Computed values of maximum atomic spin moment, Fermi velocity and density of states near the Fermi level: crystals of three elements

The table lists maximum atomic spin moment, Fermi velocity and density of states near the Fermi level for 6 crystals of three elements, calculated with LDA in Quantum ESPRESSO 7.5. Lattice parameters and atomic positions come from an earlier relaxation with r2SCAN.

```
crystal                max. spin moment of an atom (μB)  mean Fermi velocity (×10⁵ m/s)  DOS within 0.2 eV of the Fermi level (states/eV per atom)
AlCoAg (half-Heusler)                               1.4                            1.68                                                       1.93
NiAgO2 (R-3m)                                       0.3                            2.44                                                       0.69
NiAuO2 (R-3m)                                       0.5                            2.73                                                       0.64
AlCoCu (half-Heusler)                               0.0                            2.79                                                       0.91
TiAlCu2 (P4/mmm)                                    0.0                            3.86                                                       0.86
TiAlAg2 (P4/mmm)                                    0.0                            4.30                                                       0.86
```

Where the maximum atomic spin moment is larger, the Fermi velocity is mostly lower. The tendency does not hold in every case. Compare NiAuO2 and NiAgO2: the former has the larger maximum atomic spin moment (0.5 μB against 0.3 μB), but its Fermi velocity is higher (2.73 ×10⁵ m/s against 2.44 ×10⁵ m/s).